## Computed minimum direct gap and elastic constant C11 in crystals that contain oxygen

We calculated the minimum direct gap and elastic constant C11 of 10 crystals that contain oxygen with LDA in CP2K and give the results in the table.

```
crystal           structure  minimum direct gap (eV)  C11 (GPa)
CdSnO2                 I4mm                      0.9     106.47
CaHgSO               P6_3mc                      0.7     110.55
BiIO                 P4/nmm                      1.7     110.93
Ca4Sb2O              I4/mmm                      1.0     120.48
TiSiO4                F-43m                      4.3     143.67
La2SnPbO6               R-3                      2.6     217.28
CaPbO3                  R-3                      2.1     223.28
ScSbO4             I4_1/amd                      2.2     249.78
ScInO3                  R3c                      2.9     315.48
YAlO3      cubic perovskite                      3.4     428.28
```

The elastic constant C11 ranges from 106.47 GPa for CdSnO2 up to 428.28 GPa for YAlO3. The elastic constant C11 and the minimum direct gap tend to go together. A higher elastic constant C11 usually comes with a larger minimum direct gap. Compare ScSbO4 and TiSiO4: the elastic constant C11 is 249.78 GPa for ScSbO4 and 143.67 GPa for TiSiO4, while the minimum direct gap is 2.2 eV and 4.3 eV. So here the higher elastic constant C11 goes with the smaller minimum direct gap.